Calculated Debye temperature and bulk modulus for crystals that contain cobalt

This entry records Debye temperature and bulk modulus of 9 crystals that contain cobalt. The values were calculated with MACE-MPA-0, using MACE.

<table>
<tr><th>crystal</th><th>elastic Debye temperature (K)</th><th>bulk modulus (GPa)</th></tr>
<tr><td>Fe2CoCu (Cmmm)</td><td>402.20</td><td>161.1</td></tr>
<tr><td>NbCo2Mo (Cmmm)</td><td>405.84</td><td>229.9</td></tr>
<tr><td>Fe2CoNi (Pmmm)</td><td>365.52</td><td>146.9</td></tr>
<tr><td>Co2Ni2Rh (Immm)</td><td>478.88</td><td>208.1</td></tr>
<tr><td>Co2NiPtSi4 (Pm)</td><td>462.61</td><td>182.0</td></tr>
<tr><td>Co4Ni (C2/m)</td><td>526.71</td><td>211.3</td></tr>
<tr><td>YZrCo6B4 (P6/mmm)</td><td>596.62</td><td>222.8</td></tr>
<tr><td>AlCo3C (Pm-3m)</td><td>578.81</td><td>217.0</td></tr>
<tr><td>Fe3Co3Pt2 (Pmmm)</td><td>374.82</td><td>196.9</td></tr>
</table>

On the whole, a higher bulk modulus went with a higher Debye temperature in this table. The comparison of NbCo2Mo with Co4Ni ran the other way. With 229.9 GPa against 211.3 GPa, NbCo2Mo had the higher bulk modulus, yet its Debye temperature of 405.84 K was lower than the 526.71 K of Co4Ni. The bulk modulus ranged from 146.9 GPa for Fe2CoNi to 229.9 GPa for NbCo2Mo. Averaged over the 3 crystals that contain iron, the bulk modulus was 168.3 GPa. For the rest it was 211.8 GPa.